## Computed maximum atomic spin moments for crystals that contain gadolinium

Below: maximum atomic spin moments for 9 crystals that contain gadolinium, as calculated with PBEsol in FLEUR MaX-R8.1. Structures used here came from an earlier relaxation with PBE. Mean atomic mass was not a result of the runs. It was worked out from each formula.

```
crystal                    max. spin moment of an atom (μB)  mean atomic mass (u)
GdZnHgPt (F-43m)                                      6.975                   155
GdCuPb (P6_3/mmc)                                     6.963                   143
Gd2Zn17 (R-3m)                                        6.963                    75
GdCl3 (P6_3/m)                                        6.941                    66
GdYBi2 (R-3m)                                         6.936                   166
GdAlO3 (cubic perovskite)                             6.903                    46
Gd2CuO4 (I4/mmm)                                      6.897                    63
NaGdO2 (I4_1/amd)                                     6.895                    53
GdInO3 (C2/m)                                         6.879                    64
```

The largest maximum atomic spin moment in the table was found for GdZnHgPt, at 6.975 μB. The smallest maximum atomic spin moment was that of GdInO3, at 6.879 μB. A higher mean atomic mass tended to go with a larger maximum atomic spin moment in this table. One case ran the other way: GdInO3, with the higher mean atomic mass (64 u against 46 u for GdAlO3), had a maximum atomic spin moment of 6.879 μB, smaller than the 6.903 μB of GdAlO3. Averaged over the 4 crystals that contain oxygen, the maximum atomic spin moment was 6.893 μB, against 6.956 μB for the rest.